## Distance to the site's neighbours and maximum gap near the Fermi level of point defects in crystals that contain zinc

For 11 point defects in crystals that contain zinc, the table gives the distance to the site's neighbours and maximum gap near the Fermi level as calculated with PBEsol in the unnamed plane-wave code.

```json
[
  {"crystal": "ZnCd4Te4Se", "crystal structure": "I-4m2", "defect": "In-doped, cell of 50 atoms", "mean distance to neighbours (Å)": 2.857, "max. gap near the Fermi level (eV)": 0.5},
  {"crystal": "Zn3Te2Se", "crystal structure": "I-4m2", "defect": "I-doped, cell of 30 atoms", "mean distance to neighbours (Å)": 2.814, "max. gap near the Fermi level (eV)": 1.0},
  {"crystal": "MgZnCd2Te4", "crystal structure": "Amm2", "defect": "Bi-doped, cell of 32 atoms", "mean distance to neighbours (Å)": 2.797, "max. gap near the Fermi level (eV)": 0.6},
  {"crystal": "ZnTe", "crystal structure": "zinc blende", "defect": "6.25% Cd", "mean distance to neighbours (Å)": 2.776, "max. gap near the Fermi level (eV)": 1.2},
  {"crystal": "Zn3Al2Se6", "crystal structure": "R3", "defect": "Cd-doped, cell of 44 atoms", "mean distance to neighbours (Å)": 2.612, "max. gap near the Fermi level (eV)": 1.8},
  {"crystal": "ZnI2", "crystal structure": "–", "defect": "Br-doped, sheet, cell of 36 atoms", "mean distance to neighbours (Å)": 2.433, "max. gap near the Fermi level (eV)": 2.8},
  {"crystal": "TiZnO3", "crystal structure": "R-3", "defect": "Hg-doped, cell of 40 atoms", "mean distance to neighbours (Å)": 2.309, "max. gap near the Fermi level (eV)": 2.8},
  {"crystal": "Mg4ZnO5", "crystal structure": "Immm", "defect": "F-doped, cell of 50 atoms", "mean distance to neighbours (Å)": 2.244, "max. gap near the Fermi level (eV)": 2.9},
  {"crystal": "ZnMoO4", "crystal structure": "–", "defect": "Cd-doped, sheet, cell of 36 atoms", "mean distance to neighbours (Å)": 2.144, "max. gap near the Fermi level (eV)": 3.0},
  {"crystal": "Mg3Zn2O5", "crystal structure": "R-3m", "defect": "N-doped, cell of 40 atoms", "mean distance to neighbours (Å)": 2.113, "max. gap near the Fermi level (eV)": 2.1},
  {"crystal": "ZnH4SeN2", "crystal structure": "P2_1", "defect": "Cu-doped, cell of 32 atoms", "mean distance to neighbours (Å)": 2.046, "max. gap near the Fermi level (eV)": 2.0}
]
```

The distance to the site's neighbours ranges from 2.046 Å for Cu-doped ZnH4SeN2 to 2.857 Å for In-doped ZnCd4Te4Se. As a rule, where the maximum gap near the Fermi level is larger, the distance to the site's neighbours is smaller.

The tendency does not hold for F-doped Mg4ZnO5 and Cu-doped ZnH4SeN2. With 2.9 eV against 2.0 eV, F-doped Mg4ZnO5 has the larger maximum gap near the Fermi level, yet its distance to the site's neighbours (2.244 Å) is larger than that of Cu-doped ZnH4SeN2 (2.046 Å). The 4 crystals that contain tellurium have a mean distance to the site's neighbours of 2.811 Å, the others one of 2.272 Å.